# A table of maximum zone-centre phonon frequency without LO shift and minimum optical phonon frequency for crystals of space group R32 that contain oxygen

Using MACE with MACE-MPA-0, I calculated the maximum zone-centre phonon frequency without LO shift and minimum optical phonon frequency of 13 crystals of space group R32 that contain oxygen, and these are the values.

```
crystal,"max. phonon at Γ, no LO shift (cm⁻¹)",min. optical phonon at Γ (cm⁻¹)
LaGa2BO6,917.1,-31.3
CaZrAl2O6,766.8,-209.8
SrZrAl2O6,765.8,-235.9
MgNbAl2O6,743.5,-260.6
MgZrAl2O6,733.0,-203.5
BaZrAl2O6,729.9,-249.5
LaAl2FeO6,721.7,-207.6
YAl2BiO6,720.7,-95.9
YAl2InO6,708.3,-110.8
SrLu2SnO6,662.4,-176.8
Lu2YScO6,621.4,-226.5
BaHfTi2O6,598.3,-202.6
LaIn2SbO6,592.9,-169.7
```

Across these crystals, the maximum zone-centre phonon frequency without LO shift shows no clear dependence on the minimum optical phonon frequency. The minimum optical phonon frequency ranges from -260.6 cm⁻¹ for MgNbAl2O6 to -31.3 cm⁻¹ for LaGa2BO6. Along MgZrAl2O6 -203.5 cm⁻¹, CaZrAl2O6 -209.8 cm⁻¹, SrZrAl2O6 -235.9 cm⁻¹, BaZrAl2O6 -249.5 cm⁻¹, one element goes down a group of the periodic table and the minimum optical phonon frequency goes down throughout.

A reminder on reading the table: I write imaginary phonon frequencies with a minus sign, and a structure with any of them is not stable in this form.